**Table of change in volume per atom, density of states near the Fermi level and distance to the site's neighbours for point defects in crystals that contain tin**

For 9 point defects in crystals that contain tin, the change in volume per atom, density of states near the Fermi level and distance to the site's neighbours were calculated with PBEsol using the unnamed code and are given below.

| crystal | crystal structure | defect | change in volume (%) | DOS within 0.4 eV of the Fermi level (states/eV per atom) | mean distance to neighbours (Å) |
|---|---|---|---|---|---|
| Ge5Sn | C2/m | 16.7% As | -0.58 | 0.12 | 2.520 |
| Ge2Sn | P3m1 | P-doped, cell of 24 atoms | -0.04 | 0.15 | 2.544 |
| Si3Sn2 | R-3m | Sb-doped, cell of 30 atoms | 0.11 | 0.19 | 2.717 |
| Sn | diamond | Cu-doped, cell of 32 atoms | -2.35 | 0.29 | 2.495 |
| CuSn | NiAs type | 25% In | -0.68 | 0.31 | 2.677 |
| HfSn2 | P6_222 | 16.7% Ti | -1.01 | 0.44 | 3.056 |
| Rh2Sn | Pnma | 12.5% In | -0.15 | 0.73 | 2.751 |
| Fe3Sn | P6_3/mmc | Al-doped, cell of 24 atoms | -2.09 | 0.75 | 2.623 |
| La5Sn3 | P6_3/mcm | 16.7% Ga | -3.01 | 1.14 | 3.409 |

Among the crystals listed, La5Sn3 with 16.7% Ga has the highest density of states near the Fermi level, at 1.14 states/eV per atom, and Ge5Sn with 16.7% As the lowest, at 0.12 states/eV per atom. In most cases, the density of states near the Fermi level is higher where the distance to the site's neighbours is larger. An exception is formed by P-doped Ge2Sn and Cu-doped Sn: P-doped Ge2Sn has the larger distance to the site's neighbours (2.544 Å against 2.495 Å), yet its density of states near the Fermi level is lower (0.15 states/eV per atom against 0.29 states/eV per atom). Although the distance to the site's neighbours is almost equal for Sb-doped Si3Sn2 (2.717 Å) and Rh2Sn with 12.5% In (2.751 Å), the density of states near the Fermi level differs markedly, being 0.19 states/eV per atom and 0.73 states/eV per atom respectively.